For 11 crystals that contain nickel, the table gives the mean nearest-neighbour distance and density as obtained from rev-vdW-DF2 calculations carried out with Quantum ESPRESSO 7.5. Unlike the other columns, the mean atomic mass needs no calculation. It is fixed by the formula alone.

| crystal | structure | mean nearest-neighbour distance (Å) | density (g/cm³) | mean atomic mass (u) |
|---|---|---|---|---|
| NiSe | P4/nmm | 2.36 | 6.7 | 69 |
| NiO | P4/nmm | 1.90 | 6.0 | 37 |
| NiO2 | P-3m1 | 1.88 | 5.1 | 30 |
| InNiSi | I4mm | 2.55 | 6.9 | 67 |
| NiSe | R3m | 2.37 | 7.2 | 69 |
| GaNi | CsCl type | 2.51 | 8.8 | 64 |
| NiSe | NiAs type | 2.49 | 7.5 | 69 |
| NiRhAs2Se6 | C2 | 2.46 | 5.9 | 79 |
| NiHg | CsCl type | 2.70 | 14.2 | 130 |
| ZnNiN2Cl2 | Amm2 | 1.99 | 4.1 | 37 |
| Ni2SeS | P4mm | 2.24 | 5.6 | 57 |

If the crystals are compared in pairs, the one with the higher density mostly has the larger mean nearest-neighbour distance too. NiSe (P4/nmm) and NiRhAs2Se6 go against this trend. NiSe (P4/nmm) has the higher density of the two (6.7 g/cm³ against 5.9 g/cm³), yet its mean nearest-neighbour distance, 2.36 Å, is smaller than that of NiRhAs2Se6, 2.46 Å. A further exception is found for NiO and Ni2SeS. The density of NiO is higher (6.0 g/cm³ against 5.6 g/cm³), yet its mean nearest-neighbour distance is smaller (1.90 Å against 2.24 Å). In density, NiO and NiRhAs2Se6 hardly differ (6.0 g/cm³ against 5.9 g/cm³). In mean nearest-neighbour distance, however, they are well apart, at 1.90 Å and 2.46 Å.